The table below lists the density, formation energy and mean nearest-neighbour distance of 12 crystals that contain nickel, calculated with PET-OMat-S in UPET. Mean atomic masses are also listed. They follow from the formula of each crystal rather than from the calculations.

| crystal | structure | density (g/cm³) | formation energy (eV/atom) | mean nearest-neighbour distance (Å) | mean atomic mass (u) |
|---|---|---|---|---|---|
| InNi3AgBi | P-6m2 | 10.236 | 0.229 | 2.6534 | 101.3 |
| Nb2NiSe6 | P4_2/mnm | 5.932 | −0.464 | 2.4439 | 79.8 |
| FeNi6 | C2/m | 8.888 | −0.030 | 2.4767 | 58.3 |
| ZnNiAuPd | F-43m | 12.358 | −0.205 | 2.6521 | 106.9 |
| Ga4Ni3 | C2/m | 7.387 | −0.275 | 2.4320 | 65.0 |
| Lu2Ni3Si5 | Ibam | 7.574 | −0.751 | 2.3813 | 66.6 |
| K4NiPdAs4 | C2/m | 3.645 | −0.443 | 2.7875 | 62.1 |
| Al3Ga3Ni2Pt2 | Pm | 8.651 | −0.636 | 2.4831 | 79.8 |
| NiCuRu2 | R-3m | 10.554 | 0.231 | 2.5826 | 81.1 |
| NiIrSi4 | P4/mmm | 6.961 | −0.436 | 2.3850 | 60.5 |
| FeNiPt2 | P2/m | 15.202 | −0.131 | 2.6568 | 126.2 |
| Ni3CuSn2Bi | Cm | 9.289 | −0.032 | 2.5731 | 98.0 |

The formation energy and the density show a broad tendency to go together. Crystals with a higher formation energy mostly also have a higher density. The trend does not hold for all pairs. The formation energy of InNi3AgBi is higher than that of FeNiPt2 (0.229 eV/atom against −0.131 eV/atom), but its density is lower (10.236 g/cm³ against 15.202 g/cm³).